# Longitudinal speed of sound and Debye temperature computed for crystals that contain indium

For 15 crystals that contain indium, the table gives the longitudinal speed of sound and Debye temperature as calculated in MACE 0.3.16 at the MACE-MPA-0 level.

\begin{tabular}{lrrr}
\hline
crystal & structure & longitudinal speed of sound (km/s) & elastic Debye temperature (K) \\
\hline
In3Au & Immm & 2.335 & 90.6 \\
In3AuSn & Cm & 2.368 & 107.8 \\
In2TeSe & Pmn2\_1 & 2.356 & 137.0 \\
ScInCdSe4 & P222 & 2.888 & 164.8 \\
InSb & zinc blende & 3.396 & 177.7 \\
Ba10Al10InSb & Pmm2 & 3.532 & 211.2 \\
LaIn2Sn & P4/mmm & 3.426 & 214.8 \\
InAs & rock salt & 3.836 & 232.7 \\
GaIn4As4P & I-4m2 & 4.154 & 236.4 \\
Ga3InAs4 & Cm & 4.222 & 258.8 \\
Al3In2As5 & Imm2 & 4.807 & 281.6 \\
AlGaInP3 & Cm & 6.051 & 384.1 \\
ScInN2 & Pmn2\_1 & 5.955 & 393.6 \\
LuGaIn2O6 & P-6m2 & 5.633 & 394.9 \\
Y2ScIn2N5 & Immm & 6.742 & 551.4 \\
\hline
\end{tabular}

The Debye temperature is highest for Y2ScIn2N5, at 551.4 K, and lowest for In3Au, at 90.6 K. Compared pair by pair, the crystal whose longitudinal speed of sound is higher usually has the higher Debye temperature too. AlGaInP3 and LuGaIn2O6 go against this tendency. AlGaInP3 has the higher longitudinal speed of sound (6.051 km/s against 5.633 km/s), yet its Debye temperature is lower: 384.1 K against 394.9 K. Averaged over the 3 crystals that contain scandium, the Debye temperature is 369.9 K. For the rest it is 227.3 K.